### Crystals of space group R-3m: density, band gap and volume per atom

The following table gives the density, band gap and volume per atom of 16 crystals of space group R-3m. The values are results of PBE+D3 calculations carried out in GPAW. Unlike the other quantities, the mean atomic mass requires no calculation beyond the formula.

```
crystal     mean atomic mass (u)  density (g/cm³)  band gap (eV)  volume per atom (Å³)
MgF2                       20.77              3.0            6.7                 11.44
Ca2PI                      59.51              3.4            1.6                 29.12
MgBr2                      61.37              3.8            4.3                 27.11
Cu2O                       47.70              4.0            1.0                 20.03
CdCl2                      61.10              4.0            3.4                 25.27
MgI2                       92.70              4.4            3.3                 34.86
Sb2S3                      67.94              4.6            0.4                 24.50
Cu2S                       53.05              4.6            0.7                 19.13
GaAs                       72.32              5.0            0.2                 23.80
Mg2Ga3InO8                 35.76              5.2            2.6                 11.32
Sb2Se3                     96.09              5.9            0.0                 27.09
Sb2Te3                    125.26              6.4            0.0                 32.27
Bi2Se3                    130.97              7.5            0.2                 28.94
Bi2Te3                    160.15              7.7            0.2                 34.34
ZnCu                       64.46              8.6            0.0                 12.44
ZnAu                      131.18             13.7            0.0                 15.87
```

The density and the band gap broadly run against each other: crystals whose density is higher mostly have a smaller band gap. Bi2Te3 and Sb2Se3 do not fit the pattern. With 7.7 g/cm³, Bi2Te3 has a higher density than Sb2Se3 with 5.9 g/cm³, yet the band gap of Bi2Te3 (0.2 eV) is larger than that of Sb2Se3 (0.0 eV).